# Computed change in volume per atom and distance to the site's neighbours, point defects in crystals that contain silicon

This page collects change in volume per atom and distance to the site's neighbours for 10 point defects in crystals that contain silicon. All values come from r2SCAN calculations in VASP 6.6.1.

```
crystal   crystal structure                      defect  change in volume (%)  mean distance to neighbours (Å)
SiC                  P6_3mc                     2.78% N                 -0.27                           1.9109
Si2Sn                    Cm                     8.33% C                 -4.74                           2.1075
Si13Ge                   Cm                     7.69% P                 -1.80                           2.3190
Si                  diamond  Ga-doped, cell of 32 atoms                  0.39                           2.3877
SiGe5                  P3m1   P-doped, cell of 36 atoms                  0.25                           2.4322
SrSiO3     cubic perovskite  Lu-doped, cell of 40 atoms                  1.42                           2.5306
CoSi                  P2_13                    12.5% Al                  4.38                           2.5572
W3MoSi8                Cmmm                    12.5% Ge                  1.51                           2.6551
Ti3TaSi4               Pmmm                    8.33% Zr                  1.32                           2.8598
SrSi2                P4_132                    6.25% Ba                  0.76                           3.3347
```

Most crystals that have a larger change in volume per atom also show a larger distance to the site's neighbours. One departure is seen for CoSi with 12.5% Al, whose change in volume per atom of 4.38 % is larger than the 0.76 % of SrSi2 with 6.25% Ba, while its distance to the site's neighbours of 2.5572 Å is smaller than the 3.3347 Å of SrSi2 with 6.25% Ba. Of all crystals in the table, SrSi2 with 6.25% Ba has the largest distance to the site's neighbours (3.3347 Å) and SiC with 2.78% N the smallest (1.9109 Å).